# Crystals of space group C2/m: density of states near the Fermi level and density

The data set covers 20 crystals of space group C2/m. Their density of states near the Fermi level and density are computed values, from r2SCAN calculations run in VASP 6.6.1. The column giving mean atomic mass is obtained from each formula and is not an outcome of the calculations.

| crystal | DOS within 0.2 eV of the Fermi level (states/eV per atom) | mean atomic mass (u) | density (g/cm³) |
|---|---|---|---|
| NiRuMo | 1.002 | 85.2 | 10.64 |
| Ag3W5 | 0.678 | 155.4 | 15.78 |
| Ta2Cl | 0.653 | 132.4 | 12.21 |
| CuPt | 0.620 | 129.3 | 15.84 |
| Co2NiSe4 | 0.549 | 70.3 | 7.14 |
| Hg4Te2SeS | 0.536 | 146.1 | 9.55 |
| CoNiAu2Sn4 | 0.479 | 123.3 | 10.54 |
| ZrTaCo4Si4 | 0.427 | 62.0 | 8.01 |
| Nb5C2N3 | 0.410 | 53.1 | 8.03 |
| In3Ag2Sn | 0.393 | 113.2 | 8.23 |
| TiAl6Ni | 0.372 | 33.6 | 3.77 |
| Hf2SiGe | 0.371 | 114.4 | 10.52 |
| ZrHf2TiN4 | 0.359 | 69.0 | 10.20 |
| Zr3MoC4 | 0.347 | 52.2 | 7.08 |
| CaCu2Sn2 | 0.346 | 80.9 | 6.34 |
| TaW6 | 0.340 | 183.4 | 18.79 |
| Hf2NbWC4 | 0.308 | 85.2 | 12.31 |
| CaZrPd4P4 | 0.307 | 68.1 | 7.04 |
| RuSe4 | 0.274 | 83.4 | 6.39 |
| TiGa6W | 0.206 | 81.3 | 8.95 |

The values of density span from 3.77 g/cm³ (TiAl6Ni) up to 18.79 g/cm³ (TaW6). There is a broad tendency for a higher density to go with a higher mean atomic mass. One counter-example is Hf2NbWC4, whose density of 12.31 g/cm³ is higher than the 9.55 g/cm³ of Hg4Te2SeS. Even so, its mean atomic mass is lower, at 85.2 u compared with 146.1 u. A larger volume per atom explains why Hg4Te2SeS is less dense than Hf2NbWC4 despite its heavier atoms. The values are 25.407 Å³ for Hg4Te2SeS and 11.500 Å³ for Hf2NbWC4. The mean density is 13.96 g/cm³ for the 4 crystals that contain tungsten and 8.85 g/cm³ for those that do not.